# Densities of states near the Fermi level of crystals that contain aluminium

The densities of states near the Fermi level listed here for 9 crystals that contain aluminium are calculated values (LDA, VASP 6.6.1). Relaxation of the structures had been done earlier, with r2SCAN. Unlike the other columns, the mean atomic mass is fixed by the formula alone.

```
crystal    structure  mean atomic mass (u)  DOS within 0.2 eV of the Fermi level (states/eV per atom)
AlCu             P-1                    45                                                       0.21
LaAlGe        I4_1md                    80                                                       0.23
AlCuW           Imma                    91                                                       0.33
TiTaAl2C4       C2/m                    41                                                       0.34
Al3Ir           R-3m                    68                                                       0.40
AlWMo2      P4_2/mmc                   101                                                       0.45
AlCuMo          Imma                    62                                                       0.47
Ti3Al2Mo       P-3m1                    49                                                       0.48
Al5CoRu4      P4/mmm                    60                                                       0.75
```

The table shows no clear relation between density of states near the Fermi level and mean atomic mass. The density of states near the Fermi level ranges from 0.21 states/eV per atom for AlCu to 0.75 states/eV per atom for Al5CoRu4.